The table lists the energy above the bulk and mean nearest-neighbour distance of 18 sheets that contain carbon, calculated with PBE+D3(BJ) in GPAW.

```
crystal              form  energy above the bulk (J/m²)  mean nearest-neighbour distance (Å)
K2Pb3C3O9F2      2 layers                           0.5                                 1.71
Si2CO2           2 layers                           0.4                                 1.73
Ge2CO2           4 layers                           0.4                                 1.85
TaPC2        single layer                           0.5                                 1.95
ZnSiCS           3 layers                           0.5                                 1.96
VSbC2            3 layers                           0.5                                 2.00
BeSiTeC          3 layers                           0.7                                 2.02
VBiC2            3 layers                           0.6                                 2.02
WSeC         single layer                           0.8                                 2.03
SiPbCS           2 layers                           0.2                                 2.03
As2TeC2          2 layers                           0.7                                 2.07
HgSiSeC      single layer                           0.4                                 2.07
NbBiC2           4 layers                           0.6                                 2.12
YCBr         single layer                           0.3                                 2.17
Y2C2IBr          2 layers                           0.3                                 2.21
YCI          single layer                           0.3                                 2.25
LaYC2I2          2 layers                           0.3                                 2.30
Nb2CS2           3 layers                           0.6                                 2.33
```

Sorting by mean nearest-neighbour distance gives no recognisable order in energy above the bulk. The mean nearest-neighbour distance hardly separates VBiC2 (2.02 Å) from SiPbCS (2.03 Å). Their energy above the bulk does: 0.6 J/m² against 0.2 J/m². Of all entries, Nb2CS2 has the largest mean nearest-neighbour distance, at 2.33 Å, and K2Pb3C3O9F2 the smallest, at 1.71 Å.